**On the elastic constant C12, Poisson's ratio, minimum optical phonon frequency and maximum zone-centre phonon frequency without LO shift of crystals of two elements**

Calculations with Stillinger-Weber in LAMMPS yield the elastic constant C12, Poisson's ratio, minimum optical phonon frequency and maximum zone-centre phonon frequency without LO shift of 11 crystals of two elements, which the table collects.

```
crystal,structure,C12 (GPa),Poisson's ratio,min. optical phonon at Γ (cm⁻¹),"max. phonon at Γ, no LO shift (cm⁻¹)"
HgTe,P6_422,42.05,0.440,15,156
CdTe,P6_422,34.68,0.410,22,173
HgTe,wurtzite,33.65,0.347,38,171
HgSe,wurtzite,40.25,0.337,45,216
HgS,wurtzite,54.02,0.342,55,349
ZnTe,wurtzite,38.49,0.327,59,280
CdSe,wurtzite,33.84,0.255,74,260
ZnSe,wurtzite,45.30,0.311,77,338
ZnS,wurtzite,64.74,0.372,85,474
CdS,wurtzite,34.37,0.222,96,383
GaN,wurtzite,139.97,0.281,172,867
```

On the whole, a higher Poisson's ratio goes with a lower minimum optical phonon frequency. The tendency does not hold for ZnS and HgSe. Although ZnS has a higher Poisson's ratio (0.372, compared with 0.337), its minimum optical phonon frequency is higher: 85 cm⁻¹ against 45 cm⁻¹.